Calculated defect formation energy and maximum gap near the Fermi level of point defects in crystals that contain aluminium

The following table holds calculated defect formation energy and maximum gap near the Fermi level for 9 point defects in crystals that contain aluminium. We run all calculations with r2SCAN in VASP.

| crystal | crystal structure | defect | defect formation energy (eV) | max. gap near the Fermi level (eV) |
|---|---|---|---|---|
| Al2O3 | R3m | O vacancy (site 3 of 3), cell of 34 atoms | 1.970 | 4.0 |
| Al2GaN3 | Cmc2_1 | Ga-on-Al antisite (site 2 of 2), cell of 48 atoms | 2.054 | 3.9 |
| MnAl2O4 | spinel | Al vacancy, cell of 55 atoms | 8.121 | 3.1 |
| GaAlP2 | R3m | Li interstitial, cell of 33 atoms | 0.579 | 1.8 |
| Al4As3P | P-43m | P vacancy, cell of 31 atoms | 5.024 | 1.4 |
| Al3As2P | I-4m2 | P-on-Al antisite (next to 4 As), cell of 30 atoms | 3.242 | 1.2 |
| Al3SbAs2 | P3m1 | As-on-Sb antisite, cell of 54 atoms | -0.936 | 1.2 |
| InAlSb2 | P3m1 | In-on-Al antisite, cell of 36 atoms | -0.024 | 0.8 |
| ScAl2InN4 | P3m1 | Al vacancy (site 2 of 2), cell of 31 atoms | 8.613 | 0.6 |

At the top of the range for defect formation energy stands the Al vacancy in ScAl2InN4 with 8.613 eV. At the bottom stands the As-on-Sb antisite in Al3SbAs2 with -0.936 eV. In this table, defect formation energy and maximum gap near the Fermi level show no clear relation. The defect energies assume neutral defects and atoms exchanged with the pure elements.